Density of states near the Fermi level and work function for films with (100) faces: calculated values

For 11 films with (100) faces, the density of states near the Fermi level and work function were calculated with optB88-vdW, using CP2K 2026.2, and are collected in the following table. All structures used here had first been relaxed with PBE.

| crystal | crystal structure | film | DOS within 0.2 eV of the Fermi level (states/eV per atom) | work function (eV) |
|---|---|---|---|---|
| Ti3NbN4(100) | I4/mmm | 4.3 Å | 0.526 | 3.11 |
| ZrHfGe2(100) | Pmmn | 4.0 Å | 1.026 | 3.74 |
| CaPd2Ge2(100) | I4/mmm | 8.7 Å | 0.572 | 4.27 |
| Ti2Si3Ge(100) | C2 | 8.5 Å | 0.490 | 4.51 |
| TiPtSi2(100) | Pmn2_1 | 8.1 Å | 0.479 | 4.69 |
| WMoSi4(100) | C2/m | 11.8 Å | 0.402 | 4.70 |
| MoSiGe(100) | I4mm | 6.6 Å | 0.782 | 4.77 |
| TaNi3(100) | Pmmn | 8.5 Å | 0.707 | 4.96 |
| WP2(100) | C2/m | 7.4 Å | 0.554 | 4.97 |
| Pt3Ge2(100) | Cmcm | 7.1 Å | 0.480 | 5.08 |
| Cu3Se2(100) | P-42_1m | 12.8 Å | 0.716 | 5.65 |

In this table, the work function does not follow the density of states near the Fermi level in any clear way.